Crystals of space group Pm that contain phosphorus, calculated volume per atom, density and band gap

Listed: volume per atom, density and band gap of 9 crystals of space group Pm that contain phosphorus. All values were calculated with r2SCAN in VASP.

\begin{tabular}{lrrr}
\hline
crystal & volume per atom (Å³) & density (g/cm³) & band gap (eV) \\
\hline
Al3InAs3P & 23.47 & 4.0 & 1.54 \\
Al6As4PN & 19.90 & 3.5 & 0.25 \\
SiGe5P8 & 22.75 & 3.3 & 0.00 \\
Ga4Sb2AsP & 25.11 & 5.2 & 0.00 \\
Al4SbPN2 & 16.17 & 3.7 & 0.00 \\
In4SbAs2P & 29.39 & 5.4 & 0.00 \\
Al2Tl2SbAsP2 & 26.44 & 5.7 & 0.00 \\
Ga6As4PN & 20.15 & 5.2 & 0.00 \\
In6As4PN & 25.47 & 5.6 & 0.00 \\
\hline
\end{tabular}

In4SbAs2P has the largest volume per atom (29.39 Å³) and Al4SbPN2 the smallest volume per atom (16.17 Å³). As a rule, the volume per atom rises with the density in this table.

An exception is Al4SbPN2: its density is higher than that of SiGe5P8 (3.7 g/cm³ against 3.3 g/cm³), yet its volume per atom is smaller (16.17 Å³ against 22.75 Å³). The mean atomic mass in u, divided by the volume per atom in Å³ and multiplied by 1.6605, gives the density in g/cm³. In the series Al6As4PN 19.90 Å³, Ga6As4PN 20.15 Å³, In6As4PN 25.47 Å³, one element is replaced by the next one down its group, and the volume per atom rises at each step.